Calculated values of mean nearest-neighbour distance, minimum optical phonon frequency and maximum zone-centre phonon frequency without LO shift are given below for 14 crystals of three elements. All were obtained with MACE-MPA-0 in MACE.

| crystal | structure | mean nearest-neighbour distance (Å) | min. optical phonon at Γ (cm⁻¹) | max. phonon at Γ, no LO shift (cm⁻¹) |
|---|---|---|---|---|
| TiSiO4 | P-6m2 | 1.671 | -63.7 | 1154.7 |
| GdScO3 | P3m1 | 2.178 | 134.5 | 532.3 |
| Zn4Bi2S | P4/mmm | 2.779 | -136.0 | 188.3 |
| TaNbP2 | Imm2 | 2.515 | 122.4 | 309.3 |
| MnZnO2 | P3m1 | 2.028 | 56.0 | 465.4 |
| TaNb7C8 | Fmm2 | 2.277 | 92.0 | 505.9 |
| Fe6CoNi5 | P4/mmm | 2.520 | 97.7 | 245.3 |
| Al7GaAu4 | R3m | 2.621 | 39.9 | 273.7 |
| LiInO | P-42m | 2.000 | -218.9 | 741.0 |
| LaSb3O8 | Cm | 2.030 | -66.9 | 776.6 |
| Ta2Zn2O7 | C2/m | 1.908 | -50.5 | 872.2 |
| ZrSi2Ge3 | I-4m2 | 2.453 | 41.1 | 307.6 |
| NbW3Si8 | Cmmm | 2.618 | 113.1 | 409.9 |
| GeSiC2 | P3m1 | 1.935 | 192.8 | 762.2 |

Crystals with a larger mean nearest-neighbour distance tend to have a lower maximum zone-centre phonon frequency without LO shift, though not without exceptions. One departure from this is found for GdScO3 compared with MnZnO2. The mean nearest-neighbour distance is larger for GdScO3 (2.178 Å against 2.028 Å), but the maximum zone-centre phonon frequency without LO shift is higher (532.3 cm⁻¹ against 465.4 cm⁻¹). For Zn4Bi2S, a mean nearest-neighbour distance of 2.779 Å is obtained, the largest in the table. The smallest, 1.671 Å, is obtained for TiSiO4.

The phonon frequencies are tabulated with imaginary values shown as negative. Any such value implies that the structure, in this form, is not stable.